For this exercise we computed the mean nearest-neighbour distance, formation energy and density of 16 crystals that contain silicon with PBEsol, using VASP, and collected the results in the following table.

```
crystal     structure  mean nearest-neighbour distance (Å)  formation energy (eV/atom)  density (g/cm³)
HfSiGe2O8          C2                                1.711                     −2.3701            3.914
ZnSi2O5          Cmcm                                1.739                     −2.3471            4.362
LaNbSi2O8       I-4m2                                1.745                     −2.8971            4.883
WSi3Pb3O12         R3                                1.782                     −2.2069            5.767
SiGePb2O8         I-4                                1.804                     −1.5367            8.088
HfSi2GeO8        Pmm2                                1.808                     −2.6329            6.404
Zr2HfSiO8         I-4                                1.882                     −3.4018            6.781
Si2SnPbC2          Cm                                2.087                      0.3980            6.241
VCo3Si8          Cmmm                                2.308                     −0.3852            4.743
NiRuSiGe         P2_1                                2.398                     −0.4855            8.582
SiGe7            Amm2                                2.428                      0.0048            4.972
ZrNiSi2        Pmc2_1                                2.436                     −0.5174            5.814
Si3GeSn2         P3m1                                2.475                      0.1190            4.361
V2SiGe           Pmmm                                2.486                     −0.2602            6.324
Ru4SiPb3           R3                                2.513                      0.3134           12.689
Si4Sn5Pb7        P3m1                                2.728                      0.3421            6.771
```

As a rule, though not without exceptions, the crystals whose mean nearest-neighbour distance is larger are also those whose formation energy is higher. You can see an exception in V2SiGe and Si2SnPbC2: V2SiGe has the larger mean nearest-neighbour distance of the two, 2.486 Å compared with 2.087 Å, and still its formation energy (−0.2602 eV/atom) is lower than that of Si2SnPbC2 (0.3980 eV/atom). The mean nearest-neighbour distance is largest for Si4Sn5Pb7, at 2.728 Å, and smallest for HfSiGe2O8, at 1.711 Å. Keep in mind that these calculations say nothing about whether every crystal here can be made, and some are known only on paper.